# The mean nearest-neighbour distance and density of crystals of two elements from calculation

The table lists the mean nearest-neighbour distance and density of 14 crystals of two elements, calculated with AM05+SOC in VASP 6.6.1. The column of mean atomic mass is fixed by the composition and does not depend on the calculations.

```
crystal    structure  mean nearest-neighbour distance (Å)  mean atomic mass (u)  density (g/cm³)
SnC7           P-43m                                 1.71                  25.3              5.3
TiO2        fluorite                                 2.07                  26.6              4.8
ZrO2        fluorite                                 2.19                  41.1              6.3
TeSe3           R-3c                                 2.82                  91.1              6.4
HfS        NiAs type                                 2.58                 105.3             10.7
NbS        NiAs type                                 2.51                  62.5              6.8
NaAu           Fd-3m                                 2.93                 110.0              9.4
SnO2        fluorite                                 2.20                  50.2              7.6
NaPd           Fd-3m                                 2.84                  64.7              6.1
SnO2          rutile                                 2.07                  50.2              6.8
TiS        NiAs type                                 2.45                  40.0              4.7
RuSi       CsCl type                                 2.52                  64.6              8.7
TeO3            R-3c                                 1.93                  43.9              6.2
InAs     zinc blende                                 2.64                  94.9              5.5
```

The density ranges from 4.7 g/cm³ for TiS to 10.7 g/cm³ for HfS. Ordered by mean atomic mass, the crystals fall roughly into the same order of density.

The trend does not hold for InAs relative to SnO2 (fluorite). The mean atomic mass is higher for InAs (94.9 u) than for SnO2 (fluorite) (50.2 u), while the density is lower for InAs (5.5 g/cm³) than for SnO2 (fluorite) (7.6 g/cm³). InAs has the heavier atoms, yet its density is below that of SnO2 (fluorite). The cause is the volume per atom, 28.4 Å³ against 10.9 Å³, which enters the density as the denominator under the mean atomic mass. Although the mean atomic mass is almost equal for the two crystals (64.7 u for NaPd, 64.6 u for RuSi), they differ clearly in density (6.1 g/cm³ against 8.7 g/cm³).